Results table: substitution energy, maximum atomic spin moment and gap between filled and empty levels of point defects in crystals that contain oxygen

For 8 point defects in crystals that contain oxygen, the substitution energy, maximum atomic spin moment and gap between filled and empty levels were calculated in VASP 6.6.1 at the PBEsol level and are listed below.

| crystal | crystal structure | defect | substitution energy (eV) | max. spin moment of an atom (μB) | gap between filled and empty levels (eV) |
|---|---|---|---|---|---|
| SrTiO3 | I4/mcm | Ir-doped, cell of 40 atoms | 11.1 | 2.187 | 0.4 |
| Zr3SiO8 | Cmmm | Nb-doped, cell of 24 atoms | 2.5 | 0.656 | 0.3 |
| TaAlO4 | C2/m | N-doped, cell of 36 atoms | 5.1 | 0.473 | 0.8 |
| ZrO2 | P4_2/nmc | Cu-doped, cell of 24 atoms | 11.5 | 0.323 | 0.5 |
| ZnO | zinc blende | As-doped, cell of 32 atoms | 2.9 | 0.237 | 0.0 |
| SrLaGaO4 | I4mm | Zn-doped, cell of 35 atoms | 2.9 | 0.138 | 0.0 |
| Si3SnO8 | C2 | In-doped, cell of 24 atoms | 7.2 | 0.134 | 0.0 |
| LaAuO2 | P6_3/mmc | Hg-doped, cell of 32 atoms | 9.3 | 0.073 | 0.0 |

Where gap between filled and empty levels is larger, maximum atomic spin moment is usually larger too. One exception: N-doped TaAlO4 has the larger gap between filled and empty levels (0.8 eV against 0.4 eV for Ir-doped SrTiO3), yet its maximum atomic spin moment (0.473 μB) is smaller than that of Ir-doped SrTiO3 (2.187 μB). Comparing Cu-doped ZrO2 with Nb-doped Zr3SiO8 gives another exception. The gap between filled and empty levels is larger for Cu-doped ZrO2 (0.5 eV, compared with 0.3 eV for Nb-doped Zr3SiO8), yet the maximum atomic spin moment of Cu-doped ZrO2 is smaller (0.323 μB, compared with 0.656 μB for Nb-doped Zr3SiO8).